Elastic constant C11, longitudinal speed of sound and elastic constant C12 of crystals that contain silver, calculated values

For 16 crystals that contain silver, we calculated the elastic constant C11, longitudinal speed of sound and elastic constant C12 with PET-MAD-S 1.6, using UPET. The results are given below.

```
crystal       structure  C11 (GPa)  longitudinal speed of sound (km/s)  C12 (GPa)
CuAg3Ge4P4S4        R3m       99.4                               4.826         43
AlCuAgIr           P3m1      262.0                               4.604         94
Ti2AlAg            P3m1      103.6                               4.551         88
Cu4AgSn           F-43m      157.7                               4.230         91
Zn2AlAgSe4        I-42m       77.6                               4.161         49
LiAgCl2          P4/mmm       59.1                               3.928         38
Mg2InAgSe4        I-42m       58.7                               3.868         42
Zn2Ag3             R-3m      123.2                               3.589         75
AgPt             P4/mmm      238.7                               3.585        100
Sr2Ag2PbAs        P-6m2       94.1                               3.347         51
NaAgBr2            P3m1       48.3                               3.150         23
AgAuSn2           P-3m1       88.6                               3.096         58
In4CuAg            I422       84.7                               3.082         46
Sr2AgPt             R3m       77.1                               3.081         53
La2MgInAg4       P4/mmm       67.1                               3.026         58
Cs2TiAg2Te4    P4_2/mcm       37.9                               2.530         13
```

A higher elastic constant C11 is, in most cases, accompanied by a higher elastic constant C12. CuAg3Ge4P4S4 departs from this trend. Its elastic constant C11 is higher than that of La2MgInAg4 (99.4 GPa against 67.1 GPa), yet its elastic constant C12 is lower (43 GPa against 58 GPa).